Effective hole mass, density and mean nearest-neighbour distance of crystals that contain aluminium: calculated values

We calculated the effective hole mass, density and mean nearest-neighbour distance of 9 crystals that contain aluminium using PBE as implemented in Quantum ESPRESSO. The table below collects the values. The mean atomic mass in the table was not a result of the calculations. It followed directly from the chemical formula.

```
crystal       structure  hole mass (mₑ)  density (g/cm³)  mean atomic mass (u)  mean nearest-neighbour distance (Å)
YAl2InO6            R32            0.76             5.69                    35                               1.9635
ScAlCu2O4         P-3m1            1.78             4.69                    33                               1.9023
AlIn2As2P         I-4m2            0.09             4.59                    73                               2.5416
Sr6AlGaN6           P-6            1.61             4.30                    50                               2.1757
AlGaIn2P4         P-42m            0.20             3.97                    56                               2.4439
Al2O3              C2/m            4.49             3.53                    20                               1.8004
Al3SbAsP           Imm2            0.23             3.47                    51                               2.4880
Al7Sb3AsP3           P1            0.30             3.45                    52                               2.4638
AlP         zinc blende            0.35             2.31                    29                               2.3839
```

Where the effective hole mass was larger, the mean nearest-neighbour distance was usually smaller. Not every pair followed this tendency. Sr6AlGaN6 had the larger effective hole mass (1.61 mₑ against 0.76 mₑ for YAl2InO6), yet its mean nearest-neighbour distance was larger: 2.1757 Å against 1.9635 Å. At one end of the range was AlIn2As2P, with a mean nearest-neighbour distance of 2.5416 Å. At the other was Al2O3, with 1.8004 Å.